Computed band gap and effective hole mass for crystals that contain titanium

Below are band gap and effective hole mass of 6 crystals that contain titanium. The values come from LAK calculations run in VASP 6.6.1. Structures were relaxed beforehand with r2SCAN. The mean atomic mass column comes from the chemical formula, not from the calculations.

```json
[
  {"crystal": "Ti2GaPt2Sb (I-42d)", "band gap (eV)": 0.994, "hole mass (mₑ)": 0.8, "mean atomic mass (u)": 113},
  {"crystal": "HfTi3O8 (Pmmm)", "band gap (eV)": 2.318, "hole mass (mₑ)": 2.2, "mean atomic mass (u)": 38},
  {"crystal": "ZrHfTi2O8 (C2/m)", "band gap (eV)": 2.593, "hole mass (mₑ)": 2.0, "mean atomic mass (u)": 41},
  {"crystal": "BaSrZrTiO6 (Pmmm)", "band gap (eV)": 2.907, "hole mass (mₑ)": 1.4, "mean atomic mass (u)": 46},
  {"crystal": "TiO2 (C2/m)", "band gap (eV)": 3.365, "hole mass (mₑ)": 3.8, "mean atomic mass (u)": 27},
  {"crystal": "HfTiAl4O10 (Amm2)", "band gap (eV)": 3.761, "hole mass (mₑ)": 1.1, "mean atomic mass (u)": 31}
]
```

A higher mean atomic mass generally goes with a smaller band gap, though not in every case. Compare BaSrZrTiO6 and HfTi3O8: mean atomic mass is 46 u and 38 u, band gap is 2.907 eV and 2.318 eV. So BaSrZrTiO6 has the higher mean atomic mass but the larger band gap.